The following table gives calculated minimum direct gap, ionisation energy and electron affinity for 6 single layers that contain tellurium. The calculations used optB88-vdW and were carried out with CP2K.

<table>
<tr><th>crystal</th><th>minimum direct gap (eV)</th><th>ionisation energy (eV)</th><th>electron affinity (eV)</th></tr>
<tr><td>Sb2Te3</td><td>0.857</td><td>4.37</td><td>3.65</td></tr>
<tr><td>InTe</td><td>1.435</td><td>5.61</td><td>4.23</td></tr>
<tr><td>BiSb3Te6</td><td>1.024</td><td>5.31</td><td>4.52</td></tr>
<tr><td>WMoTe4</td><td>1.002</td><td>4.90</td><td>3.90</td></tr>
<tr><td>MoTe2</td><td>0.954</td><td>4.35</td><td>3.39</td></tr>
<tr><td>Bi5SbTe9</td><td>1.169</td><td>5.52</td><td>4.63</td></tr>
</table>

Values of the minimum direct gap lie between 0.857 eV, for Sb2Te3, and 1.435 eV, for InTe. As a tendency, the minimum direct gap is larger for crystals whose ionisation energy is higher. One case that departs from this is Sb2Te3, whose ionisation energy of 4.37 eV exceeds the 4.35 eV of MoTe2, while its minimum direct gap of 0.857 eV is smaller than the 0.954 eV of MoTe2.